**Computed transverse speed of sound and shear modulus for a set of crystals that contain antimony**

The table lists the transverse speed of sound and shear modulus of 18 crystals that contain antimony, calculated with PBEsol in the unnamed plane-wave code.

\begin{tabular}{lrr}
\hline
crystal & transverse speed of sound (km/s) & shear modulus (GPa) \\
\hline
LaSbO3 (R3m) & 1.675 & 14.1 \\
InAu3BiSb (P2\_1/m) & 1.095 & 15.4 \\
GaIn6Sb7 (R3m) & 1.943 & 21.4 \\
In4SbAs2P (R3m) & 2.119 & 24.5 \\
FeNiSb (half-Heusler) & 1.843 & 27.9 \\
GaAlSb2 (Pmn2\_1) & 2.462 & 29.7 \\
Al5Ga3Sb4As4 (Cm) & 2.596 & 30.1 \\
Ga4GeSb2Te (I-42m) & 2.353 & 30.3 \\
Al2GaInB2Sb6 (C2) & 2.434 & 31.5 \\
AlGa2Sb2As (C222\_1) & 2.579 & 33.6 \\
Ga2SbAsN2 (P3m1) & 2.434 & 34.9 \\
Al2BSb2As (Cm) & 3.027 & 42.2 \\
Ga5SbAs2P2 (Imm2) & 2.933 & 43.0 \\
Sc4Pd3PtSb4 (P-43m) & 2.595 & 52.9 \\
Nb6BiSb (Pm-3) & 2.824 & 80.2 \\
Ti4Co4Sb3As (P-43m) & 3.354 & 85.1 \\
B3Sb2As (P3m1) & 4.049 & 97.3 \\
Ba2AlSbO6 (P4/mmm) & 3.977 & 107.1 \\
\hline
\end{tabular}

- Crystals with a higher shear modulus tend to have a higher transverse speed of sound.
- An exception is Ga2SbAsN2: its shear modulus is higher than that of Al5Ga3Sb4As4 (34.9 GPa against 30.1 GPa), yet its transverse speed of sound is lower (2.434 km/s against 2.596 km/s).
- Comparison of Ga4GeSb2Te with GaAlSb2 gives a further exception. For shear modulus, Ga4GeSb2Te gives 30.3 GPa and GaAlSb2 gives 29.7 GPa, so Ga4GeSb2Te has the higher shear modulus. For transverse speed of sound, Ga4GeSb2Te gives 2.353 km/s and GaAlSb2 gives 2.462 km/s, so the transverse speed of sound of Ga4GeSb2Te is lower.
- Extremes of shear modulus: maximum 107.1 GPa (Ba2AlSbO6), minimum 14.1 GPa (LaSbO3).